### Calculated formation energy, mean nearest-neighbour distance and basal-plane Drude plasma energy of crystals that contain aluminium

The formation energy, mean nearest-neighbour distance and basal-plane Drude plasma energy of 14 crystals that contain aluminium are listed below. They were computed with VASP, using PBEsol.

```
crystal            formation energy (eV/atom)  mean nearest-neighbour distance (Å)  basal-plane Drude plasma energy (eV)
CaAl2Ga2 (P-3m1)                        -0.18                               2.6819                                  5.55
AlRe2 (I4/mmm)                          -0.26                               2.6258                                  5.11
CaAl2Si2 (P-3m1)                        -0.31                               2.6015                                  2.60
AlCuRu (I4mm)                           -0.16                               2.5353                                  5.04
Al3Ni (R-3m)                            -0.24                               2.5362                                  6.55
Al4Co (I4/mmm)                          -0.24                               2.5690                                  6.65
AlWCN (P3m1)                            -0.27                               1.9560                                  3.05
Al3CuIr (P3m1)                          -0.58                               2.4776                                  5.56
NaAlGa (P4/nmm)                         -0.07                               2.8038                                  5.75
TaAl5 (R32)                             -0.19                               2.7392                                  3.69
NbAlCoCu (P4mm)                         -0.27                               2.4989                                  5.31
TiAl (P4/nmm)                           -0.19                               2.8064                                  4.51
Al4Ni (I4/mmm)                          -0.27                               2.6034                                  8.65
Al2CuPt3 (P4/mmm)                       -0.78                               2.6061                                  7.51
```

The basal-plane Drude plasma energy ranges from 2.60 eV for CaAl2Si2 to 8.65 eV for Al4Ni. Knowing the formation energy of a crystal here says little about its basal-plane Drude plasma energy.